For 7 films that contain nitrogen, I calculated mean nearest-neighbour distance, work function and density of states near the Fermi level with PBE in VASP 6.6.1, and the table collects them.

| crystal | crystal structure | film | mean nearest-neighbour distance (Å) | work function (eV) | DOS within 0.2 eV of the Fermi level (states/eV per atom) |
|---|---|---|---|---|---|
| HfN(001) | rock salt | 11.4 Å | 2.2226 | 2.28 | 0.307 |
| TaN(11-20) | WC type | 8.9 Å | 2.1630 | 4.45 | 0.522 |
| Hf2TiN3(110) | I4/mmm | 8.9 Å | 2.1418 | 2.25 | 0.440 |
| WMoN2(100) | Imm2 | 8.6 Å | 2.1257 | 4.41 | 0.586 |
| Zr2TiN3(10-10) | P-3m1 | 11.0 Å | 2.1208 | 3.59 | 0.388 |
| TiMo3CN(100) | Imm2 | 4.3 Å | 2.1016 | 3.83 | 0.706 |
| Fe2NiN3(110) | – | 9 Å, Ni at the surface | 1.7892 | 4.91 | 0.709 |

Of all entries, HfN(001) shows the largest mean nearest-neighbour distance, 2.2226 Å, and Fe2NiN3(110) the smallest, 1.7892 Å. Crystals with a higher density of states near the Fermi level mostly have a smaller mean nearest-neighbour distance, though not in every case. Against the tendency, TaN(11-20) and Zr2TiN3(10-10) stand the other way round in mean nearest-neighbour distance: TaN(11-20) has the higher density of states near the Fermi level (0.522 states/eV per atom vs. 0.388 states/eV per atom), but a mean nearest-neighbour distance of 2.1630 Å, which is larger than 2.1208 Å.